Table of ionisation energy, band gap and electron affinity for films with (11-20) faces

Below are 18 films with (11-20) faces. For each, the ionisation energy, band gap and electron affinity were calculated with HSE06@PBE, using GPAW 26.7.0. The structures used here come from an earlier relaxation with PBEsol.

```
crystal	crystal structure	film	ionisation energy (eV)	band gap (eV)	electron affinity (eV)
KBrF6(11-20)	R-3	3.8 Å	9.3	5.1	4.2
CaSb2O6(11-20)	P-31m	7.9 Å	8.5	3.4	5.1
Li2TaNbO6(11-20)	R-3	5.2 Å	8.1	5.3	2.8
LaAgF4(11-20)	R-3m	4.1 Å	8.1	5.5	2.6
Al2O3(11-20)	R3m	9.0 Å	8.1	5.1	2.9
MgZnCd2S4(11-20)	P3m1	8.0 Å	6.9	3.3	3.6
GaAlN2(11-20)	–	8 Å, Al at the surface	6.6	3.4	3.2
ZnCdHgS3(11-20)	P3m1	4.0 Å	6.6	2.9	3.7
MgTe(11-20)	wurtzite	6.8 Å	6.3	3.5	2.8
Si(11-20)	P6_3/mmc	3.8 Å, H-capped	6.1	3.8	2.2
AlBN2(11-20)	R3m	8.5 Å	5.9	3.8	2.2
NaBiSe2(11-20)	R3m	4.9 Å	5.8	2.1	3.8
CaPbS2(11-20)	R-3m	4.1 Å	5.5	3.4	2.1
SiGe(11-20)	wurtzite	5.9 Å, H-capped	5.5	2.8	2.7
AlGaInAs3(11-20)	P3m1	6.2 Å	5.5	0.9	4.6
KBiS2(11-20)	R-3m	10.2 Å	4.8	1.8	3.0
LaZnAgAs2(11-20)	P3m1	6.4 Å	4.1	1.0	3.1
BaPbS2(11-20)	R-3m	6.5 Å	4.0	1.2	2.7
```

At the top of the range lies LaAgF4(11-20), with a band gap of 5.5 eV. At the bottom lies AlGaInAs3(11-20), with 0.9 eV. The band gap and the ionisation energy tend to rise together. Where the band gap is larger, the ionisation energy is mostly higher too. Not every pair follows this. AlBN2(11-20) has a band gap of 3.8 eV, and MgZnCd2S4(11-20) one of 3.3 eV. The ionisation energy of AlBN2(11-20) is lower, however, at 5.9 eV compared with 6.9 eV.